The table below lists the mean nearest-neighbour distance and formation energy of 11 crystals of space group P-6m2 that contain ruthenium, calculated with PBE in VASP. You can get the mean atomic mass from the formula alone, without any calculation of the crystal.

| crystal | mean nearest-neighbour distance (Å) | formation energy (eV/atom) | mean atomic mass (u) |
|---|---|---|---|
| NiPdRu2Si2 | 2.4332 | -0.310 | 71 |
| CoPdRu2Si2 | 2.4246 | -0.259 | 71 |
| Al5CuRu | 2.6313 | -0.140 | 43 |
| Ru6GePb | 2.7254 | 0.405 | 111 |
| PdPtRu2Si2 | 2.5259 | -0.309 | 93 |
| TiPdRu2Si2 | 2.5182 | -0.254 | 69 |
| Ni2Ru2SiGe | 2.4281 | -0.272 | 70 |
| Co5CuRu | 2.4867 | 0.108 | 66 |
| NiPtRu2 | 2.5948 | 0.154 | 114 |
| Co2Ru4WMo | 2.6091 | 0.142 | 100 |
| CoRu2W | 2.6113 | 0.155 | 111 |

The highest formation energy in the table belongs to Ru6GePb (0.405 eV/atom), the lowest to NiPdRu2Si2 (-0.310 eV/atom). In most cases a crystal with a higher formation energy than another also has a larger mean nearest-neighbour distance. Al5CuRu and NiPtRu2 break the rule: NiPtRu2 has a higher formation energy (0.154 eV/atom against -0.140 eV/atom) and still a smaller mean nearest-neighbour distance (2.5948 Å against 2.6313 Å). Take the 5 crystals that contain silicon. Their mean formation energy is -0.281 eV/atom, against 0.137 eV/atom for the others.

Some of these crystals exist only on paper, and calculations like these do not show which of them can be made.